# Point defects in crystals that contain zirconium and their change in volume per atom and maximum atomic spin moment

We calculated the change in volume per atom and maximum atomic spin moment of 10 point defects in crystals that contain zirconium with PBEsol, using GPAW, and the results are collected in the table.

| crystal | crystal structure | defect | change in volume (%) | max. spin moment of an atom (μB) |
|---|---|---|---|---|
| ZrFe2 | cubic Laves | 25% Ta | −2.108 | 1.69 |
| Zr3HfO8 | Pmm2 | Nb-doped, cell of 24 atoms | −0.497 | 0.69 |
| ZrHfO4 | P2_1/m | 12.5% F | 0.454 | 0.29 |
| ZrSiC2 | R3m | B-doped, +3.6% biaxial strain in the (0001) plane, cell of 28 atoms | 0.837 | 0.08 |
| ZrTiPb2O6 | P4mm | 8.33% N | 0.905 | 0.22 |
| ZrO2 | rutile | 25% F, +1% biaxial strain in the (001) plane | 1.110 | 0.41 |
| ZrTi3O8 | C222 | In-doped, cell of 36 atoms | 2.557 | 0.29 |
| Zr3Si3N8 | R3 | Ge-doped, cell of 28 atoms | 5.038 | 0.10 |
| ZrNi5 | F-43m | 20% Ag | 6.264 | 0.00 |
| ZrHfGe2O8 | I-4 | P-doped, cell of 24 atoms | 9.304 | 0.13 |

No crystal in the table exceeds ZrFe2 with 25% Ta in maximum atomic spin moment, which reaches 1.69 μB there, and none falls below ZrNi5 with 20% Ag, at 0.00 μB. On the whole, crystals with a larger maximum atomic spin moment have a smaller change in volume per atom, though there are exceptions. In-doped ZrTi3O8 does not fit this tendency: its maximum atomic spin moment is larger than that of B-doped ZrSiC2 (0.29 μB against 0.08 μB), yet its change in volume per atom is larger (2.557 % against 0.837 %).